# Calculated c/a ratio, minimum direct gap and width of the top valence band of crystals that contain sulfur

The following table reports calculated c/a ratio, minimum direct gap and width of the top valence band for 9 crystals that contain sulfur. The calculations were made with PBE+D3(BJ), and the unnamed code was used throughout. The mean atomic mass is not a result of the calculations. It follows directly from the chemical formula.

```
crystal	structure	c/a	minimum direct gap (eV)	top valence band width (eV)	mean atomic mass (u)
WS2	2H-MoS2 type	3.85	1.83	1.9	82.7
GaS	P6_3/mmc	4.30	1.65	2.0	50.9
ZrS2	CdI2 type	1.57	1.41	2.1	51.8
MoS2	2H-MoS2 type	3.84	1.70	1.7	53.4
MoS2	P6_3/mmc	3.84	1.70	1.7	53.4
MoS2	3R-MoS2 type	5.71	1.77	1.9	53.4
SnS2	CdI2 type	1.58	1.70	1.6	60.9
HfS2	CdI2 type	1.60	1.81	2.1	80.9
WS2	P6_3/mmc	3.85	1.83	1.9	82.7
```

Taken as a whole, the table shows a larger minimum direct gap for crystals whose mean atomic mass is higher. Compare SnS2 and MoS2 (3R-MoS2 type): the mean atomic mass is higher for SnS2 (60.9 u against 53.4 u), whereas the minimum direct gap of SnS2 is smaller (1.70 eV against 1.77 eV). This does not follow the tendency.